Table of density of states near the Fermi level, Fermi velocity and volume per atom for crystals that contain lithium

The table below gives the density of states near the Fermi level, Fermi velocity and volume per atom of 11 crystals that contain lithium, calculated with PBEsol in the unnamed plane-wave code.

| crystal | structure | DOS within 0.2 eV of the Fermi level (states/eV per atom) | mean Fermi velocity (×10⁵ m/s) | volume per atom (Å³) |
|---|---|---|---|---|
| LiCd | Fd-3m | 0.33 | 10.4 | 18.01 |
| LiInAuSn | F-43m | 0.45 | 8.7 | 19.97 |
| LiGe | Immm | 0.18 | 6.7 | 18.78 |
| LiIn2Ge | Heusler | 0.53 | 6.5 | 21.39 |
| LiTiPt2 | Heusler | 0.67 | 5.2 | 14.05 |
| LiTiO2 | R3m | 0.37 | 4.1 | 9.14 |
| LiTiS2 | P-3m1 | 0.48 | 3.9 | 15.25 |
| LiSc2Co | Heusler | 0.65 | 3.8 | 15.99 |
| LiZr | CsCl type | 1.02 | 3.3 | 18.32 |
| LiNiSO | P3m1 | 0.52 | 3.1 | 11.08 |
| Li2TmIn | Heusler | 2.49 | 0.9 | 20.27 |

Knowing the volume per atom of a crystal here tells you little about its Fermi velocity. Take LiCd and LiZr. Their volumes per atom are close, 18.01 Å³ and 18.32 Å³, while their Fermi velocities are clearly apart, 10.4 ×10⁵ m/s and 3.3 ×10⁵ m/s.